This table contains 10 crystals that contain germanium and their Poisson's ratio and longitudinal speed of sound, each calculated with PET-OMAD-S in UPET 0.3.1.

```
crystal                Poisson's ratio  longitudinal speed of sound (km/s)
GeSn3Pb3 (Cm)                    0.331                               2.774
GeSeS (Pc)                       0.216                               2.928
Ge4Te3Se (R3m)                   0.240                               3.472
Pt6Si2Ge (Cmmm)                  0.375                               4.307
CoGe (P2_13)                     0.295                               5.559
TiVGe2 (Pmm2)                    0.324                               5.650
SiGePbN4 (I2_12_12_1)            0.316                               5.704
HfTi3Si3Ge (Pm)                  0.258                               6.205
Ge5C3 (P-43m)                    0.230                               6.553
Si2GeC (P-4m2)                   0.278                               7.304
```

The Poisson's ratio ranges from 0.216 for GeSeS to 0.375 for Pt6Si2Ge. No consistent relation between the Poisson's ratio and the longitudinal speed of sound is apparent here.